# Table of work function and mean nearest-neighbour distance for films with (10-10) faces

The table lists work function and mean nearest-neighbour distance for 12 films with (10-10) faces, calculated with PBEsol in VASP.

| crystal | crystal structure | film | work function (eV) | mean nearest-neighbour distance (Å) |
|---|---|---|---|---|
| Y(10-10) | hcp | 15.6 Å | 3.36 | 3.4382 |
| InBi(10-10) | NiAs type | 10.8 Å | 4.47 | 3.0824 |
| La2CdPd4Pb(10-10) | P-3m1 | 4.0 Å | 3.35 | 2.6849 |
| YOs2(10-10) | P6_3/mmc | 9.1 Å | 3.22 | 2.6557 |
| ZnCoTe2(10-10) | P-3m1 | 3.6 Å | 4.36 | 2.5559 |
| FeCo(10-10) | R-3m | 5.0 Å | 4.61 | 2.3894 |
| TiCoSi(10-10) | P-62m | 15.5 Å | 3.97 | 2.3848 |
| CoNi(10-10) | R-3m | 4.2 Å | 4.78 | 2.3444 |
| HfNb3N4(10-10) | – | 10 Å, Hf at the surface | 3.83 | 2.1583 |
| TaN(10-10) | NiAs type | 5.1 Å | 3.73 | 2.1071 |
| HfNb2CN2(10-10) | P-3m1 | 8.2 Å | 4.14 | 2.0844 |
| ZrVN2(10-10) | R-3m | 5.4 Å | 3.77 | 2.0020 |

Sorting by mean nearest-neighbour distance gives no recognizable pattern in work function. The mean nearest-neighbour distance barely differs between TiCoSi(10-10) (2.3848 Å) and CoNi(10-10) (2.3444 Å). The work function does: 3.97 eV against 4.78 eV.